### Data on films that contain cobalt: density of states near the Fermi level and work function

The table below lists the density of states near the Fermi level and work function of 7 films that contain cobalt, all calculated with PBEsol in VASP. Each structure entered these calculations after a prior relaxation with PBE.

| crystal | crystal structure | film | DOS within 0.2 eV of the Fermi level (states/eV per atom) | work function (eV) |
|---|---|---|---|---|
| NbCo3(0001) | P6_3/mmc | 8.3 Å | 1.9 | 5.05 |
| CoNiRu(11-20) | P3m1 | 6.5 Å | 1.5 | 4.60 |
| Al3CoCuRu(010) | Amm2 | 4.1 Å | 0.8 | 4.76 |
| Co2SiGe(100) | C2/m | 5.8 Å | 0.8 | 4.50 |
| CoTe2(010) | Pnnm | 9.4 Å | 0.8 | 4.81 |
| Al2In2CoAu(11-20) | R-3m | 4.2 Å | 0.7 | 4.16 |
| Co2WSi3(111) | – | 12 Å, W at the surface | 0.5 | 4.35 |

At one end of the range stands NbCo3(0001), whose density of states near the Fermi level of 1.9 states/eV per atom is the highest in the table, and at the other end Co2WSi3(111), with 0.5 states/eV per atom. There is a general tendency for the density of states near the Fermi level to be higher in crystals whose work function is larger. The tendency does not hold for every pair. CoTe2(010) has the larger work function (4.81 eV against 4.60 eV for CoNiRu(11-20)), yet its density of states near the Fermi level of 0.8 states/eV per atom is lower than that of CoNiRu(11-20), at 1.5 states/eV per atom.